### A comparison of band gaps across crystals of three elements

Using G0W0@r2SCAN in VASP 6.6.1, I worked out the band gaps for 12 crystals of three elements, and these calculated values make up the table below. The crystal structures had already been relaxed with HSE06 before these calculations were done. The mean atomic mass was not calculated but simply worked out from each formula.

| crystal | band gap (eV) | mean atomic mass (u) |
|---|---|---|
| MgBe2P2 (P-3m1) | 1.646 | 20.86 |
| Ga4SbAs3 (Pm) | 0.618 | 78.18 |
| GaAlAs2 (P3m1) | 1.819 | 61.64 |
| Ga3Sb2As5 (Imm2) | 1.224 | 82.73 |
| TiSnO4 (I-4m2) | 4.164 | 38.43 |
| TiNiGe (half-Heusler) | 1.123 | 59.73 |
| Ge2Bi2S5 (Cm) | 1.027 | 80.39 |
| VTlF8 (Amm2) | 4.110 | 40.73 |
| CuBSe2 (I-42d) | 2.098 | 58.07 |
| ZrTiO4 (I-4m2) | 3.910 | 33.85 |
| CdSnO3 (R-3) | 2.697 | 55.82 |
| HfTiO4 (I-4m2) | 4.010 | 48.39 |

Looking at the band gap, the two ends of the range are TiSnO4 at 4.164 eV and Ga4SbAs3 at 0.618 eV. Crystals whose band gap is larger mostly turn out to have a lower mean atomic mass. HfTiO4 and MgBe2P2 are a case where the tendency fails, since HfTiO4 has the larger band gap (4.010 eV compared with 1.646 eV) but a mean atomic mass that is higher (48.39 u compared with 20.86 u). Averaged over the 4 crystals that contain oxygen, the band gap is 3.695 eV, compared with 1.708 eV for the rest.